The table below lists the static permittivity, bulk modulus, electronic permittivity and formation energy of 8 crystals that contain nitrogen, all calculated with PBEsol in the unnamed code.

| crystal | structure | static relative permittivity | bulk modulus (GPa) | electronic relative permittivity | formation energy (eV/atom) |
|---|---|---|---|---|---|
| Sc4InN5 | R-3m | 49.23 | 206.87 | 10.47 | −1.6011 |
| ScAl3Ga2N6 | C2/m | 32.72 | 239.26 | 6.97 | −1.0334 |
| Th2BrN2Cl | P4mm | 22.09 | 76.17 | 6.36 | −2.1540 |
| HfNF | half-Heusler | 29.64 | 224.81 | 6.14 | −2.3798 |
| Y2ScBN4 | Cm | 15.28 | 83.42 | 6.06 | −1.2774 |
| ZnBeGe2N4 | I-4 | 10.18 | 190.47 | 5.76 | −0.4881 |
| B6PN5 | P31m | 7.74 | 319.37 | 5.68 | −0.8682 |
| ZnCN2 | R-3m | 17.00 | 123.13 | 5.02 | −0.0311 |

The lowest formation energy is found for HfNF (−2.3798 eV/atom), the highest formation energy for ZnCN2 (−0.0311 eV/atom). In most cases, a higher electronic permittivity goes together with a lower formation energy. Compared with HfNF, Sc4InN5 has a higher electronic permittivity (10.47 vs. 6.14) and still a higher formation energy (−1.6011 eV/atom vs. −2.3798 eV/atom), contrary to the trend.